### Band gap and elastic constant C33 of crystals that contain tellurium

For 6 crystals that contain tellurium, the band gap and elastic constant C33 were obtained from r2SCAN calculations carried out in the unnamed plane-wave code, and the results are compiled below.

```
crystal           band gap (eV)  C33 (GPa)
ScTe (NiAs type)           0.00     112.55
MgTe (R3m)                 3.14      62.32
Zn3Te2Se (P3m1)            1.10     102.13
ZrTe (NiAs type)           0.00     200.15
Al2CdTe4 (P-42m)           1.91      45.76
Cd3HgTe3S (R3m)            0.73      59.80
```

A larger band gap is generally accompanied by a lower elastic constant C33, although the trend is not strict. This tendency is not followed by MgTe and Al2CdTe4. Although the band gap of MgTe is larger (3.14 eV against 1.91 eV), its elastic constant C33 of 62.32 GPa is higher than the 45.76 GPa of Al2CdTe4.